### Calculated elastic constant C11 and Young's modulus for crystals that contain cadmium

I calculated the elastic constant C11 and Young's modulus of 10 crystals that contain cadmium with PET-OMAD-S, using UPET 0.3.1, and the values are collected in the table below. Unlike the other columns, the mean atomic mass needs no calculation. The formula determines it.

```
crystal,C11 (GPa),Young's modulus (GPa),mean atomic mass (u)
Li2Cd5 (P4/mbm),75,33.0,82
InCd2AgSe4 (I-42m),63,41.0,95
Mg3Cd3Se2S4 (P3m1),77,43.2,58
MgCd4SeS4 (I-4m2),84,44.0,68
CaCd2BiAs (P3m1),75,46.3,110
LiGaCdPt (F-43m),113,60.6,96
LiMgCdPd (F-43m),83,66.2,63
CdPbS2 (R-3m),98,68.6,96
Cd2SnSe3 (I4/mmm),95,70.4,97
Cd2SnS3 (I4/mmm),104,79.4,73
```

As far as I can see, Young's modulus and elastic constant C11 tend to rise together here. Cd2SnSe3 and LiGaCdPt don't fit the trend. Although Cd2SnSe3 has the higher Young's modulus (70.4 GPa versus 60.6 GPa), its elastic constant C11 is lower: 95 GPa against 113 GPa. LiGaCdPt comes out on top in elastic constant C11 at 113 GPa, while InCd2AgSe4 sits at the bottom with 63 GPa.